# Table of electron affinity and surface energy for films that contain phosphorus

Calculations with LDA in GPAW gave the electron affinity and surface energy of 9 films that contain phosphorus shown in the table.

| crystal | crystal structure | film | electron affinity (eV) | surface energy (J/m²) |
|---|---|---|---|---|
| GaP(11-20) | wurtzite | 3.8 Å | 4.11 | 0.763 |
| CuPN2(110) | I-42d | 6.2 Å | 4.38 | 1.948 |
| GaIn2AsP2(010) | Imm2 | 18.3 Å | 4.29 | 0.858 |
| B3PN2(100) | Imm2 | 4.1 Å | 6.02 | 1.945 |
| BaCuP(11-20) | P6_3/mmc | 4.1 Å | 2.27 | 0.820 |
| InP(10-10) | wurtzite | 10.7 Å | 4.29 | 0.693 |
| Ga3AsP2(010) | Imm2 | 5.8 Å | 5.23 | 1.011 |
| ZnCdPF(11-20) | P-6m2 | 4.0 Å | 4.25 | 0.425 |
| K3P(0001) | P6_3/mmc | 4.9 Å | 1.98 | 0.263 |

Electron affinity: maximum 6.02 eV for B3PN2(100), minimum 1.98 eV for K3P(0001). Crystals with a larger electron affinity tend to have a higher surface energy. One exception: electron affinity is 4.29 eV for InP(10-10) and 2.27 eV for BaCuP(11-20), while surface energy is 0.693 J/m² for InP(10-10) and 0.820 J/m² for BaCuP(11-20), so the surface energy of InP(10-10) is lower despite its larger electron affinity.